Computed values for tin vacancies: defect formation energy and outward shift of the neighbours

For 11 tin vacancies we have calculated the defect formation energy and outward shift of the neighbours with MACE-MPA-0, using MACE 0.3.16, and the results are collected in the following table.

```
crystal     crystal structure                                                      defect  defect formation energy (eV)  mean outward shift of neighbours (Å)
Sn3Se4S2                    –  Sn vacancy (next to 1 S and 5 Se), sheet, cell of 26 atoms                         2.374                                 -0.43
GeSn                     P3m1                  Sn vacancy (site 1 of 3), cell of 23 atoms                         1.375                                 -0.40
In2Ag4SnSb               Pmm2                                Sn vacancy, cell of 31 atoms                         0.150                                 -0.28
PtSnSe4                     –                         Sn vacancy, sheet, cell of 35 atoms                         2.714                                 -0.21
LiLaSnP2                 Pmmm                                Sn vacancy, cell of 29 atoms                        -0.394                                 -0.21
SnGeSiC                  P3m1                  Sn vacancy (site 2 of 3), cell of 35 atoms                        -0.976                                 -0.15
Ta3Sn                   Pm-3n                                Sn vacancy, cell of 31 atoms                         3.466                                 -0.05
Ca3SnO                  Pm-3m                                Sn vacancy, cell of 34 atoms                         3.916                                  0.05
SiGeSn2O8                Cmm2                  Sn vacancy (site 2 of 2), cell of 23 atoms                        10.220                                  0.05
Sn3N4                   Fd-3m                  Sn vacancy (6-fold site), cell of 27 atoms                         6.381                                  0.14
ZrHf2Sn3N8                 P1                  Sn vacancy (site 3 of 3), cell of 27 atoms                         5.358                                  0.28
```

As a broad tendency, the crystals with the larger outward shift of the neighbours are also those with the higher defect formation energy, but the tendency admits exceptions. Compare the Sn vacancy in SnGeSiC with the Sn vacancy in Sn3Se4S2. The outward shift of the neighbours is -0.15 Å for the Sn vacancy in SnGeSiC and -0.43 Å for the Sn vacancy in Sn3Se4S2, so that of the Sn vacancy in SnGeSiC is larger. Even so, the defect formation energy of the Sn vacancy in SnGeSiC, -0.976 eV, is lower than that of the Sn vacancy in Sn3Se4S2, 2.374 eV. The defect formation energy spans a range from -0.976 eV for the Sn vacancy in SnGeSiC up to 10.220 eV for the Sn vacancy in SiGeSn2O8.